# Sheets that contain aluminium: band gap and ionisation energy

The table holds calculated band gap and ionisation energy for 11 sheets that contain aluminium. All runs used HSE06@PBE in GPAW 26.7.0. Structures had been relaxed with PBE+D3(BJ) prior to these runs.

| crystal | form | band gap (eV) | ionisation energy (eV) |
|---|---|---|---|
| AlAuSe2 | 4 layers | 1.053 | 5.154 |
| Al2PCl | 2 layers | 1.246 | 6.398 |
| AlGaIn2Se6 | single layer | 1.920 | 5.866 |
| NbAlBr2N2 | single layer | 2.425 | 6.182 |
| AlB3P2N2 | single layer | 2.681 | 5.941 |
| Li3AlGa2S6 | 2 layers | 3.308 | 7.495 |
| AlAgCl4 | single layer | 4.773 | 7.583 |
| AlBr3 | 2 layers | 5.019 | 7.776 |
| AlHO2 | 2 layers | 6.055 | 7.046 |
| AlCl3 | 2 layers | 6.823 | 8.828 |
| AlClO | single layer | 7.372 | 8.887 |

I find the highest ionisation energy for AlClO (8.887 eV) and the lowest for AlAuSe2 (5.154 eV). The band gap and the ionisation energy tend to rise together in this table. AlB3P2N2 and Al2PCl do not fit the tendency. With 2.681 eV against 1.246 eV, AlB3P2N2 has the larger band gap, while its ionisation energy of 5.941 eV is lower than the 6.398 eV of Al2PCl. The tendency also fails for AlHO2 and AlAgCl4. I get 6.055 eV and 4.773 eV for the band gap, so AlHO2 has the larger band gap, but I get 7.046 eV and 7.583 eV for the ionisation energy, so its ionisation energy is lower. Averaged over the 4 crystals that contain chlorine, the ionisation energy is 7.924 eV, against 6.494 eV for the rest.